Point defects in crystals that contain zirconium: computed maximum shift of a host atom, density of states near the Fermi level and outward shift of the neighbours

This entry collects maximum shift of a host atom, density of states near the Fermi level and outward shift of the neighbours of 13 point defects in crystals that contain zirconium, each obtained with PBEsol in the unnamed code.

<table>
<tr><th>crystal</th><th>crystal structure</th><th>defect</th><th>max. shift of a host atom (Å)</th><th>DOS within 0.4 eV of the Fermi level (states/eV per atom)</th><th>mean outward shift of neighbours (Å)</th></tr>
<tr><td>Zr3HfN4</td><td>C2/m</td><td>Hf vacancy, cell of 31 atoms</td><td>0.14</td><td>0.3</td><td>0.11</td></tr>
<tr><td>ZrHfN2</td><td>Pm</td><td>Hf vacancy (site 3 of 3), cell of 23 atoms</td><td>0.11</td><td>0.3</td><td>0.11</td></tr>
<tr><td>Zr3HfC4</td><td>Pm-3m</td><td>C vacancy (next to 2 Hf and 4 Zr), cell of 31 atoms</td><td>0.09</td><td>0.2</td><td>0.08</td></tr>
<tr><td>ZrTaC2</td><td>C2/m</td><td>Zr vacancy, cell of 31 atoms</td><td>0.09</td><td>0.2</td><td>0.05</td></tr>
<tr><td>ZrTa4C5</td><td>R-3m</td><td>Zr-on-Ta antisite (site 2 of 2), cell of 40 atoms</td><td>0.05</td><td>0.3</td><td>0.05</td></tr>
<tr><td>ZrHf2Ta3N6</td><td>P3m1</td><td>Hf vacancy (site 2 of 2), cell of 47 atoms</td><td>0.07</td><td>0.3</td><td>0.04</td></tr>
<tr><td>ZrTi3Si8</td><td>Amm2</td><td>Si vacancy (next to 4 Si, 3 Ti and 1 Zr), cell of 35 atoms</td><td>0.13</td><td>0.3</td><td>-0.01</td></tr>
<tr><td>Zr3WMo2N6</td><td>R3</td><td>W-on-Mo antisite (site 2 of 2), cell of 36 atoms</td><td>0.02</td><td>0.3</td><td>-0.02</td></tr>
<tr><td>ZrTiSi4</td><td>Amm2</td><td>Si vacancy (site 3 of 4), cell of 53 atoms</td><td>0.11</td><td>0.3</td><td>-0.03</td></tr>
<tr><td>ZrZn3Ni2</td><td>P6/mmm</td><td>Ni-on-Zn antisite, cell of 36 atoms</td><td>0.06</td><td>0.6</td><td>-0.03</td></tr>
<tr><td>Zr2TaCo2Si3</td><td>Cmc2_1</td><td>Ta vacancy, cell of 47 atoms</td><td>0.16</td><td>0.7</td><td>-0.03</td></tr>
<tr><td>Zr3Sn</td><td>Fm-3m</td><td>Sn-on-Zr antisite (next to 8 Zr), cell of 32 atoms</td><td>0.14</td><td>1.1</td><td>-0.04</td></tr>
<tr><td>ZrH</td><td>P4_2/mmc</td><td>Zr vacancy, cell of 31 atoms</td><td>0.24</td><td>0.6</td><td>-0.17</td></tr>
</table>

In general, the outward shift of the neighbours is smaller where the density of states near the Fermi level is higher. The Hf vacancy in Zr3HfN4 and the Zr vacancy in ZrTaC2 go against this tendency: the Hf vacancy in Zr3HfN4 has the higher density of states near the Fermi level (0.3 states/eV per atom against 0.2 states/eV per atom), yet its outward shift of the neighbours is larger (0.11 Å against 0.05 Å). The mean outward shift of the neighbours is 0.09 Å for the 4 crystals that contain hafnium and -0.03 Å for all others.